We calculate mean nearest-neighbour distance, surface energy and band gap for 8 films that contain arsenic with PBE, running GPAW 26.7.0, and list the results below.

| crystal | crystal structure | film | mean nearest-neighbour distance (Å) | surface energy (J/m²) | band gap (eV) |
|---|---|---|---|---|---|
| Ga2SbAs(11-20) | R3m | 4.2 Å | 2.50 | 0.364 | 1.2 |
| InAs(110) | zinc blende | 8.7 Å | 2.65 | 0.448 | 0.8 |
| Al3AsP2(100) | I-4m2 | 5.9 Å | 2.38 | 0.880 | 0.4 |
| Al2GaAs3(010) | Imm2 | 6.1 Å | 2.47 | 0.768 | 0.3 |
| AlGaInAs3(100) | Imm2 | 6.2 Å | 2.53 | 0.604 | 0.3 |
| NbAs2(100) | C2/m | 16.4 Å | 2.63 | 1.432 | 0.0 |
| Ti2GaAs3(11-20) | P-6m2 | 3.6 Å | 2.55 | 0.693 | 0.0 |
| BAs(110) | zinc blende | 5.1 Å | 2.05 | 1.493 | 0.0 |

For the surface energy, BAs(110) leads the table with 1.493 J/m², and Ga2SbAs(11-20) comes last with 0.364 J/m². The band gap and the surface energy tend to move in opposite directions: a larger band gap usually comes with a lower surface energy. Not every pair follows the pattern. For Al3AsP2(100) and Ti2GaAs3(11-20), the band gaps are 0.4 eV and 0.0 eV, so Al3AsP2(100) has the larger band gap, yet the surface energies are 0.880 J/m² and 0.693 J/m², and the surface energy of Al3AsP2(100) is the higher one. Among these crystals, 4 contain gallium. Their surface energy averages 0.607 J/m², while the rest average 1.063 J/m².